Point defects in crystals that contain selenium compared by maximum shift of a host atom, defect formation energy and outward shift of the neighbours

For 10 point defects in crystals that contain selenium, the maximum shift of a host atom, defect formation energy and outward shift of the neighbours were computed with PBE+D3(BJ), using GPAW. The results are given in the table.

| crystal | crystal structure | defect | max. shift of a host atom (Å) | defect formation energy (eV) | mean outward shift of neighbours (Å) |
|---|---|---|---|---|---|
| TiSnSeS3 | P3m1 | Sn-on-Ti antisite, cell of 24 atoms | 0.2 | 2.86 | 0.11 |
| WMoSeS3 | P3m1 | Se-on-Mo antisite, cell of 24 atoms | 0.2 | 5.86 | 0.09 |
| Ga2TeSe | P3m1 | Ga-on-Te antisite (site 1 of 2), cell of 32 atoms | 0.1 | 2.06 | 0.03 |
| Hf2Se3S | P3m1 | Se-on-S antisite, −2% biaxial strain in the (0001) plane, cell of 24 atoms | 0.0 | 0.60 | 0.03 |
| NbWSe4 | P-6m2 | Nb vacancy, cell of 23 atoms | 0.1 | 4.30 | 0.00 |
| WMoSe4 | P-6m2 | Mo-on-W antisite, cell of 24 atoms | 0.0 | −0.38 | 0.00 |
| ZrHfSe3S | P3m1 | Zr-on-Se antisite (site 2 of 3), cell of 24 atoms | 0.1 | 2.75 | −0.04 |
| GeSnSe3S | P3m1 | S-on-Sn antisite, cell of 24 atoms | 0.1 | 2.20 | −0.08 |
| Al2SeS | P-6m2 | S vacancy, cell of 31 atoms | 0.2 | 3.94 | −0.18 |
| Sn3SeS5 | P3m1 | Sn vacancy (site 1 of 3), cell of 35 atoms | 1.2 | 3.55 | −0.26 |

Crystals with a higher defect formation energy mostly have a larger maximum shift of a host atom as well, though this is a tendency and not a strict rule. The trend does not hold for the Nb vacancy in NbWSe4 and the Sn-on-Ti antisite in TiSnSeS3. The defect formation energy is 4.30 eV for the Nb vacancy in NbWSe4 and 2.86 eV for the Sn-on-Ti antisite in TiSnSeS3, while the maximum shift of a host atom is 0.1 Å and 0.2 Å respectively, so the maximum shift of a host atom of the Nb vacancy in NbWSe4 is smaller. Looking at the defect formation energy column, the largest value is 5.86 eV for the Se-on-Mo antisite in WMoSeS3 and the smallest is −0.38 eV for the Mo-on-W antisite in WMoSe4. The defect energies given here are for neutral defects, with atoms exchanged with the pure elements.